The table below lists the band gap and effective electron mass of 8 crystals of three elements, as calculated with revPBE in GPAW. It should be mentioned that the crystal structures had been relaxed with rev-vdW-DF2 before these values were calculated. The column of mean atomic masses is derived from the formulas and not from the calculations.

```json
[
  {"crystal": "MoTeSe (P-6m2)", "band gap (eV)": 0.6, "electron mass (mₑ)": 0.71, "mean atomic mass (u)": 100.84},
  {"crystal": "WMoTe4 (P-6m2)", "band gap (eV)": 0.7, "electron mass (mₑ)": 0.47, "mean atomic mass (u)": 131.70},
  {"crystal": "MgGeO2 (Cmc2_1)", "band gap (eV)": 1.9, "electron mass (mₑ)": 0.41, "mean atomic mass (u)": 32.23},
  {"crystal": "Sc2Ge2S5 (P-3m1)", "band gap (eV)": 1.0, "electron mass (mₑ)": 0.39, "mean atomic mass (u)": 43.94},
  {"crystal": "ZnGeO2 (Cmc2_1)", "band gap (eV)": 1.4, "electron mass (mₑ)": 0.35, "mean atomic mass (u)": 42.50},
  {"crystal": "Ge2SeS (P2_1/m)", "band gap (eV)": 1.0, "electron mass (mₑ)": 0.26, "mean atomic mass (u)": 64.07},
  {"crystal": "Ge2SeS (Pmc2_1)", "band gap (eV)": 1.0, "electron mass (mₑ)": 0.25, "mean atomic mass (u)": 64.07},
  {"crystal": "Sn2SeS (Pmc2_1)", "band gap (eV)": 0.6, "electron mass (mₑ)": 0.18, "mean atomic mass (u)": 87.11}
]
```

For these crystals, knowing the effective electron mass tells us little about the mean atomic mass. The largest effective electron mass in the table belongs to MoTeSe (0.71 mₑ), the smallest to Sn2SeS (0.18 mₑ).